Table of Poisson's ratio and lattice parameter c for crystals of space group Cc that contain nitrogen

This step of the workflow collects the Poisson's ratio and lattice parameter c of 10 crystals of space group Cc that contain nitrogen, each calculated with MACE-MPA-0 using MACE 0.3.16.

| crystal | Poisson's ratio | c (Å) |
|---|---|---|
| ScIn2N3 | 0.33 | 6.7144 |
| ScAlInN3 | 0.32 | 6.3659 |
| Si3GeSn2N8 | 0.31 | 6.0149 |
| ZrTiN2O | 0.31 | 5.8138 |
| Ti2N2O | 0.30 | 5.5624 |
| ScAl2N3 | 0.28 | 5.9121 |
| HfGeN2O | 0.28 | 5.4152 |
| AlGaInN3 | 0.27 | 5.6858 |
| Si3Ge3N8 | 0.26 | 5.8313 |
| SiSnN2O | 0.24 | 5.2742 |

Of the crystals in the table, ScIn2N3 has the largest lattice parameter c, at 6.7144 Å, and SiSnN2O has the smallest, at 5.2742 Å. As a general tendency, the Poisson's ratio and the lattice parameter c rise together: crystals whose Poisson's ratio is higher usually have a larger lattice parameter c. One exception is Ti2N2O compared with Si3Ge3N8: its Poisson's ratio is higher, 0.30 against 0.26, but its lattice parameter c of 5.5624 Å is smaller than the 5.8313 Å of Si3Ge3N8. If only the 3 crystals that contain scandium are considered, the mean lattice parameter c is 6.3308 Å. The remaining crystals give a mean of 5.6568 Å. Whether each of these crystals can be made is not something these calculations show, and some exist only on paper.